Calculated density and volume per atom for crystals that contain gallium

In the following table, 17 crystals that contain gallium are compared by their density and volume per atom. These values come from calculations with PET-OMAD-S in UPET. It should be said that the mean atomic mass is taken from the formula and not from the calculations.

\begin{tabular}{lrrr}
\hline
crystal & density (g/cm³) & volume per atom (Å³) & mean atomic mass (u) \\
\hline
Al3Ga2BN6 (P31m) & 4.4 & 9.8 & 26 \\
ScAl2GaN4 (P4mm) & 5.0 & 9.4 & 28 \\
Al2GaInO6 (R3) & 5.7 & 9.8 & 33 \\
Sc2GaN3 (P3m1) & 4.2 & 13.3 & 34 \\
Sc2GaCu3O6 (C2/m) & 5.1 & 12.0 & 37 \\
Al3Ga2In2P7 (I-4m2) & 3.7 & 21.7 & 48 \\
GaSi (I-4m2) & 4.9 & 16.6 & 49 \\
Ga3In3WO12 (R3) & 7.2 & 11.3 & 49 \\
AlGa3As2N2 (Pm) & 5.3 & 16.2 & 52 \\
Ga2In3SbN6 (P3m1) & 6.6 & 14.5 & 57 \\
Ga2AsP (P2/m) & 4.7 & 21.5 & 61 \\
AlGaSbP (R3m) & 4.3 & 24.2 & 62 \\
AlGaIn4AsP5 (Cm) & 4.5 & 24.0 & 65 \\
Ga3Sb2N (P3m1) & 5.8 & 22.4 & 78 \\
GaCuTeSe (P4/mmm) & 7.1 & 19.9 & 85 \\
GaSbAs2 (Pm) & 5.3 & 26.6 & 85 \\
Al3GaIr4 (Im-3m) & 14.2 & 13.4 & 115 \\
\hline
\end{tabular}

The largest volume per atom is found for GaSbAs2 and the smallest for ScAl2GaN4, with values of 26.6 Å³ and 9.4 Å³. The mean atomic mass and the volume per atom seem to follow each other: in most cases, a crystal with a higher mean atomic mass also has a larger volume per atom.

Al3GaIr4 and Al3Ga2In2P7 go against this tendency. Al3GaIr4 has the higher mean atomic mass of the two (115 u against 48 u), but its volume per atom (13.4 Å³) is smaller than that of Al3Ga2In2P7 (21.7 Å³). The 4 crystals that contain phosphorus have a mean volume per atom of 22.9 Å³, while the others have a mean volume per atom of 15.0 Å³.